Calculated bulk modulus, formation energy and estimated Vickers hardness of crystals that contain gallium

For 7 crystals that contain gallium, the table gives the bulk modulus, formation energy and estimated Vickers hardness, as calculated with MACE-MPA-0+D3(BJ) in MACE.

| crystal | structure | bulk modulus (GPa) | formation energy (eV/atom) | estimated Vickers hardness (GPa) |
|---|---|---|---|---|
| GaIn5N6 | P3m1 | 125.15 | -0.1096 | 8 |
| Al3Ga2InAs4P2 | P1 | 83.19 | -0.3779 | 6 |
| Al4GaAs5 | Imm2 | 87.01 | -0.4050 | 5 |
| Al3GaSbAs3 | R3m | 75.27 | -0.3018 | 5 |
| AlGa5Sb4As2 | C2 | 57.46 | -0.1705 | 4 |
| Al2GaBSb4 | Pm | 67.79 | 0.1084 | 4 |
| AlGa3In2Sb3As3 | Cm | 55.75 | -0.1615 | 4 |

GaIn5N6 has the highest bulk modulus in the table, 125.15 GPa, and AlGa3In2Sb3As3 the lowest, 55.75 GPa. The estimated Vickers hardness tends to be higher where the bulk modulus is higher. Al4GaAs5 and Al3Ga2InAs4P2 go against this. Al4GaAs5 has the higher bulk modulus (87.01 GPa against 83.19 GPa), yet its estimated Vickers hardness is lower: 5 GPa against 6 GPa. For the 4 crystals that contain antimony, the bulk modulus averages 64.07 GPa. For the remaining crystals it averages 98.45 GPa.